The table below lists the electron affinity and ionisation energy of 15 films with (11-20) faces, all calculated with HSE06+D3(BJ) in VASP. Before these calculations, all structures were relaxed with PBE.

| crystal | crystal structure | film | electron affinity (eV) | ionisation energy (eV) |
|---|---|---|---|---|
| Na6BiSb(11-20) | P-6m2 | 13.6 Å | 3.333 | 3.78 |
| GdInN2(11-20) | R-3m | 3.5 Å | 2.994 | 4.00 |
| Sr2AgAuBi2(11-20) | P-6m2 | 9.8 Å | 3.396 | 4.05 |
| AlGaBiSb(11-20) | R3m | 4.5 Å | 3.523 | 5.10 |
| GaInSb2(11-20) | P3m1 | 9.1 Å | 3.652 | 5.12 |
| Ga2SiTe(11-20) | P3m1 | 8.3 Å | 3.782 | 5.20 |
| In3As2P(11-20) | P3m1 | 8.6 Å | 3.863 | 5.42 |
| Al3SbAsP(11-20) | P3m1 | 8.2 Å | 4.020 | 5.57 |
| GaAgSbCl(11-20) | R3m | 6.5 Å | 3.943 | 5.74 |
| Al2GaAsP2(11-20) | P3m1 | 7.9 Å | 3.983 | 5.92 |
| InN(11-20) | wurtzite | 7.1 Å | 4.701 | 5.98 |
| Al4AsP3(11-20) | R3m | 3.9 Å | 3.484 | 6.44 |
| Cd2SeS(11-20) | P3m1 | 8.6 Å | 3.971 | 6.59 |
| MgZnO2(11-20) | P3m1 | 4.9 Å | 3.026 | 6.78 |
| LiCl(11-20) | wurtzite | 5.9 Å | 1.399 | 8.45 |

As far as this table shows, the ionisation energy cannot be told from the electron affinity. At one end of the range lies InN(11-20), with an electron affinity of 4.701 eV. At the other lies LiCl(11-20), with 1.399 eV.